Band gaps of crystals of space group I-42d from calculation

The table lists 10 crystals of space group I-42d with their band gaps, calculated with PBEsol in GPAW 26.7.0. A relaxation with r2SCAN preceded these calculations and fixed the structures. The formula alone fixes the mean atomic mass, so this column is not a calculated result.

```
crystal,band gap (eV),mean atomic mass (u)
InCuTe2,0.0,108.39
InSn3,0.0,117.74
ZnGeAs2,0.2,71.96
GaAgTe2,0.2,108.20
BeSiAs2,0.9,46.74
LiInSe2,1.6,69.93
LiGaTe2,1.7,82.97
LiGaSe2,2.1,58.65
Zn2SiO4,2.7,31.83
LiAlSe2,3.0,47.97
```

Replacing one element by the next one down its group lowers the band gap each time: LiAlSe2 3.0 eV, LiGaSe2 2.1 eV, LiInSe2 1.6 eV. The band gap and the mean atomic mass tend to move in opposite directions: a larger band gap usually means a lower mean atomic mass. LiGaTe2 and BeSiAs2 go against this tendency: LiGaTe2 has the larger band gap (1.7 eV against 0.9 eV), yet its mean atomic mass, 82.97 u, is higher than that of BeSiAs2, 46.74 u. A mean band gap of 2.1 eV holds for the 4 crystals that contain lithium, against 0.7 eV for the rest.